## Calculated minimum optical phonon frequency and formation energy of crystals that contain zinc

VASP 6.6.1 calculations at the PBE level gave the minimum optical phonon frequency and formation energy of 16 crystals that contain zinc shown in the table.

```
crystal             min. optical phonon at Γ (cm⁻¹)  formation energy (eV/atom)
Zn3SeS2 (P3m1)                                53.50                      −0.761
Zn3HgTe4 (P3m1)                               21.35                      −0.364
Zn2Be2SeS3 (P3m1)                             51.23                      −0.812
CaZn3S4 (Amm2)                                34.09                      −0.989
ZnAl2Se4 (spinel)                             88.06                      −0.802
ZnSiN2 (R3m)                                 165.08                      −0.467
MgZn3Se4 (Pm-3m)                              30.45                      −0.600
Zn2AlCuSe4 (I-42m)                            63.10                      −0.670
ZrZn3 (Cu3Au type)                           111.50                      −0.257
Zn2SeS (P-4m2)                                78.73                      −0.745
ZrZnO3 (R3c)                                  71.27                      −2.562
ZnGeN2 (P3m1)                                118.32                       0.005
Zn3Se2S (Imm2)                                67.46                      −0.733
Mg2ZnCdO4 (P4/mmm)                           104.51                      −1.828
ZnAg2SiSe4 (I-4)                              25.44                      −0.388
Mg3ZnSe4 (Cm)                                 54.77                      −1.110
```

The highest minimum optical phonon frequency in the table is that of ZnSiN2, 165.08 cm⁻¹, and the lowest is that of Zn3HgTe4, 21.35 cm⁻¹. No clear relation between the minimum optical phonon frequency and the formation energy can be seen in this table.

The calculations say nothing about whether all of these crystals can be made, and some of them exist only on paper.